### Comparing formation energy and mean nearest-neighbour distance in crystals that contain aluminium

Here we look at 18 crystals that contain aluminium. For each one, the table gives the formation energy and mean nearest-neighbour distance, calculated with r2SCAN using GPAW.

| crystal | structure | formation energy (eV/atom) | mean nearest-neighbour distance (Å) |
|---|---|---|---|
| Al12W | Im-3 | -0.072 | 2.72 |
| Al2SbAs | P-6m2 | -0.108 | 2.71 |
| TiAlAu | P6_3/mmc | -0.540 | 2.66 |
| La2TiAlSe6 | Fm-3m | -1.414 | 2.66 |
| YAl8Cu4 | I4/mmm | -0.345 | 2.62 |
| Al4CuPt | Cmmm | -0.363 | 2.53 |
| NaAlSe2 | I-42d | -1.229 | 2.52 |
| Al6CuIr | P-6m2 | -0.323 | 2.49 |
| AlCu2Ir | R3m | -0.254 | 2.48 |
| AlCoCuW | P4mm | 0.096 | 2.47 |
| Al5GaAs6 | Pmm2 | -0.604 | 2.46 |
| Al4SbAs2P | Amm2 | -0.525 | 2.45 |
| AlGaS2 | I4/mcm | -0.848 | 2.44 |
| ZnAlGaSe4 | I-4 | -0.884 | 2.42 |
| Al3InAsP3 | Pmm2 | -0.622 | 2.41 |
| Hf3AlC2 | P6_3/mmc | -0.932 | 2.38 |
| Ta3Al3C5 | P6_3/mmc | -0.410 | 2.08 |
| Al3GaH12 | R-3m | 0.032 | 1.72 |

The mean nearest-neighbour distance spans a range from 1.72 Å for Al3GaH12 up to 2.72 Å for Al12W. These are the smallest and largest values in the table. In this table, the mean nearest-neighbour distance and the formation energy do not seem to be related in any clear way. AlCoCuW and AlGaS2 have nearly the same mean nearest-neighbour distance, 2.47 Å and 2.44 Å, but their formation energy differs clearly: 0.096 eV/atom against -0.848 eV/atom.